Maximum atomic spin moment and formation energy for a set of crystals that contain tantalum

For 9 crystals that contain tantalum, the table gives the maximum atomic spin moment and formation energy as obtained from PBE+U calculations carried out with VASP. The mean atomic mass in the table is not a result of the calculations but follows directly from the chemical formula.

```json
[
  {"crystal": "EuTa2Nb4O16 (Amm2)", "max. spin moment of an atom (μB)": 6.69, "formation energy (eV/atom)": -3.196, "mean atomic mass (u)": 50},
  {"crystal": "Sr3TaMnO7 (Aea2)", "max. spin moment of an atom (μB)": 3.90, "formation energy (eV/atom)": -3.098, "mean atomic mass (u)": 51},
  {"crystal": "Ta2CoO6 (P4_2/mnm)", "max. spin moment of an atom (μB)": 2.73, "formation energy (eV/atom)": -2.925, "mean atomic mass (u)": 57},
  {"crystal": "K2Ta4Fe2O13 (C2/m)", "max. spin moment of an atom (μB)": 3.74, "formation energy (eV/atom)": -2.889, "mean atomic mass (u)": 53},
  {"crystal": "RbTa2MnO7 (Pmc2_1)", "max. spin moment of an atom (μB)": 4.08, "formation energy (eV/atom)": -2.822, "mean atomic mass (u)": 56},
  {"crystal": "TaNbMn2O7 (Cmc2_1)", "max. spin moment of an atom (μB)": 4.65, "formation energy (eV/atom)": -2.704, "mean atomic mass (u)": 45},
  {"crystal": "Ta2Zn2CrO8 (C2/c)", "max. spin moment of an atom (μB)": 3.71, "formation energy (eV/atom)": -2.647, "mean atomic mass (u)": 52},
  {"crystal": "Ta2Mn2CuO8 (P-1)", "max. spin moment of an atom (μB)": 4.58, "formation energy (eV/atom)": -2.580, "mean atomic mass (u)": 51},
  {"crystal": "TaNiAgO4 (P4_322)", "max. spin moment of an atom (μB)": 1.80, "formation energy (eV/atom)": -1.945, "mean atomic mass (u)": 59}
]
```

Of the crystals listed, EuTa2Nb4O16 has the largest maximum atomic spin moment, 6.69 μB, and TaNiAgO4 the smallest, 1.80 μB. The maximum atomic spin moment and the mean atomic mass run roughly against each other: a larger maximum atomic spin moment usually comes with a lower mean atomic mass. An exception is found in RbTa2MnO7 and Ta2Zn2CrO8, where the crystal with the larger maximum atomic spin moment, RbTa2MnO7 (4.08 μB against 3.71 μB), has the higher mean atomic mass, 56 u against 52 u.